Calculated density of states near the Fermi level, formation energy and mean nearest-neighbour distance of crystals that contain silicon

The density of states near the Fermi level, formation energy and mean nearest-neighbour distance of 8 crystals that contain silicon have been calculated with PBEsol, using VASP 6.6.1. The results are collected in the following table. It should be kept in mind that the mean atomic mass is given by the formula alone.

| crystal | structure | mean atomic mass (u) | DOS within 0.2 eV of the Fermi level (states/eV per atom) | formation energy (eV/atom) | mean nearest-neighbour distance (Å) |
|---|---|---|---|---|---|
| Ti2TaCoSi4 | Pmmm | 56 | 0.8 | −0.4356 | 2.49 |
| TiNiSi4 | F222 | 36 | 0.6 | −0.3000 | 2.51 |
| CeAlSi | I4_1md | 65 | 2.0 | −0.5617 | 2.66 |
| Ti3Ta2WSi2 | Pm | 93 | 1.2 | −0.2280 | 2.61 |
| NiRu2Si6 | Immm | 48 | 0.4 | −0.4379 | 2.33 |
| IrSi | wurtzite | 110 | 0.5 | −0.0462 | 2.30 |
| Ti2SiC | R-3m | 34 | 0.5 | −0.7989 | 2.25 |
| V2Co3Si4 | P-3m1 | 43 | 0.4 | −0.3904 | 2.30 |

The smallest mean nearest-neighbour distance was calculated for Ti2SiC and the largest for CeAlSi, with values of 2.25 Å and 2.66 Å respectively. Where the mean nearest-neighbour distance is larger, the density of states near the Fermi level is mostly higher too. Against the trend, a larger mean nearest-neighbour distance is found for NiRu2Si6 than for Ti2SiC (2.33 Å and 2.25 Å), whereas the density of states near the Fermi level of NiRu2Si6 is lower: 0.4 states/eV per atom, compared with 0.5 states/eV per atom.